For 6 films that contain oxygen, the ionisation energy, electron affinity and band gap were computed at the HSE06@PBE level with GPAW. The table gives the results. The crystal structures had been relaxed with PBEsol before these calculations.

| crystal | crystal structure | film | ionisation energy (eV) | electron affinity (eV) | band gap (eV) |
|---|---|---|---|---|---|
| MgO(110) | rock salt | 10.4 Å | 5.98 | 2.29 | 3.7 |
| ZrO2(001) | rutile | 6.5 Å | 7.71 | 1.78 | 5.9 |
| HfGeO4(100) | I-4m2 | 7.7 Å | 7.95 | 3.49 | 4.5 |
| BeO(10-10) | wurtzite | 14.0 Å | 8.42 | 1.08 | 7.3 |
| HfO2(100) | rutile | 4.8 Å | 8.88 | 2.88 | 6.0 |
| HfSiO4(110) | F-43m | 8.7 Å | 7.16 | 4.65 | 2.5 |

- No crystal in the table exceeds the ionisation energy of HfO2(100), and none falls below that of MgO(110).
- Crystals with a higher ionisation energy mostly have a larger band gap as well.
- HfGeO4(100) and ZrO2(001) go against this tendency. HfGeO4(100) has the higher ionisation energy (7.95 eV against 7.71 eV), yet its band gap, 4.5 eV, is smaller than that of ZrO2(001), 5.9 eV.